The table lists degree of spin polarisation near the Fermi level and density of states near the Fermi level for 8 crystals that contain selenium, calculated with PBE in VASP.

| crystal | structure | degree of spin polarisation (%) | DOS within 0.2 eV of the Fermi level (states/eV per atom) |
|---|---|---|---|
| MnNiTeSe | P3m1 | 38 | 0.47 |
| TaCrSe4 | Cmmm | 56 | 0.42 |
| FeAgSeO | R3m | 43 | 0.92 |
| VSe2 | Pnnm | 58 | 0.43 |
| FeSe | NiAs type | 43 | 1.11 |
| Co3Si2SeS | R3m | 24 | 0.54 |
| V2SeI2O | P4mm | 15 | 0.88 |
| Nd2SeO2 | P-3m1 | 100 | 2.27 |

Of all the entries, Nd2SeO2 reaches the highest degree of spin polarisation near the Fermi level and V2SeI2O the lowest, with 100 % and 15 % respectively. In this table, degree of spin polarisation near the Fermi level and density of states near the Fermi level show no clear relation to each other. It should be kept in mind that these calculations say nothing about whether each crystal can actually be made. Some of them are known only on paper.